Crystals that contain gallium: minimum direct gaps

We calculate the minimum direct gaps of 13 crystals that contain gallium with GLLB-SC in GPAW, and the following table reports the results. We take the crystal structures from relaxations carried out beforehand with PBEsol. The column of mean atomic masses follows from the formulas and owes nothing to the calculations.

```
crystal,structure,minimum direct gap (eV),mean atomic mass (u)
Al3GaO6,Cm,7.0,25
GaAl3N4,Pm,5.5,26
NaGaO2,R-3m,6.2,31
ScGaN2,P-4m2,4.3,36
Ga3AlN4,Cm,3.9,37
ZnGa4CdO8,F-43m,4.0,42
AlGa2InS6,Cm,3.1,47
GaP,wurtzite,2.3,50
GaInP2,R3m,1.5,62
ZnGa2Se4,I-4,2.6,74
Ga5SbAs4,Cm,0.5,77
Al5GaSb6,P3m1,1.0,78
GaIn3As2P2,Cm,0.8,78
```

The table shows a general tendency for the minimum direct gap to drop as the mean atomic mass grows. Compare Al5GaSb6 with Ga5SbAs4. The mean atomic mass of Al5GaSb6 is higher (78 u against 77 u), while its minimum direct gap is larger (1.0 eV against 0.5 eV).